The table below gives the elastic constant C11, mean nearest-neighbour distance and elastic constant C44 of 14 crystals of space group R-3m, calculated with MACE-MPA-0 in MACE 0.3.16.

```
crystal     C11 (GPa)  mean nearest-neighbour distance (Å)  C44 (GPa)
Ti3NbC4           530                                2.183     220.06
Ti4VN5            421                                2.099     175.58
Zr6NbN7           404                                2.288     146.06
Sc6InN7           398                                2.259     120.33
ZrCrN2            363                                2.146     117.41
Co4NiSi10         306                                2.313      60.19
CaZnO2            208                                2.265      47.45
Al4NiRu           165                                2.485      37.84
CoPdIr2Si8        193                                2.407      37.00
Al4Cu             120                                2.698      31.61
EuZnSe2            67                                2.830      15.76
YbZnS2             93                                2.649      14.99
BaAu4Sb2           79                                2.862       6.44
BaAu4As2           80                                2.787       4.73
```

Crystals with a higher elastic constant C44 tend, on the whole, to have a higher elastic constant C11 as well. An exception can be seen in EuZnSe2, whose elastic constant C44 (15.76 GPa) is higher than that of BaAu4As2 (4.73 GPa), while its elastic constant C11 (67 GPa) is lower than that of BaAu4As2 (80 GPa). The elastic constant C11 ranges from 67 GPa for EuZnSe2 to 530 GPa for Ti3NbC4. Taking separately the 4 crystals that contain nitrogen, I find a mean elastic constant C11 of 396 GPa, compared with 184 GPa for the other crystals.